# Computed electron affinity and band gap for films with (11-20) faces

Calculations with HSEsol in VASP gave the electron affinity and band gap listed here for 10 films with (11-20) faces. All structures had first been relaxed with PBE.

```
crystal            crystal structure   film  electron affinity (eV)  band gap (eV)
B2PN(11-20)                      R3m  8.7 Å                   4.212            1.1
ScInN2(11-20)                   R-3m  9.9 Å                   3.632            1.3
Al2PN(11-20)                    P3m1  3.5 Å                   2.859            3.5
MgZnSeS(11-20)                  P3m1  4.1 Å                   2.995            4.1
CuAgBr2(11-20)                   R3m  8.4 Å                   4.027            2.4
SnPbTeS(11-20)                   R3m  6.6 Å                   4.021            0.8
GeTe(11-20)                      R3m  4.2 Å                   4.048            1.0
GeSn2Te2Se(11-20)               P3m1  4.3 Å                   3.837            1.4
CsNaF2(11-20)                   R-3m  9.5 Å                   0.910            6.0
InN(11-20)                  wurtzite  9.0 Å                   4.933            1.1
```

Crystals with a larger band gap mostly had a smaller electron affinity. A counterexample was B2PN(11-20) compared with SnPbTeS(11-20). Its band gap of 1.1 eV exceeded the 0.8 eV of SnPbTeS(11-20), but its electron affinity of 4.212 eV was larger than the 4.021 eV of SnPbTeS(11-20). CsNaF2(11-20) had the largest band gap, 6.0 eV, and SnPbTeS(11-20) the smallest, 0.8 eV. Across the table, the 3 crystals that contain tellurium had a mean band gap of 1.1 eV, and the others one of 2.8 eV.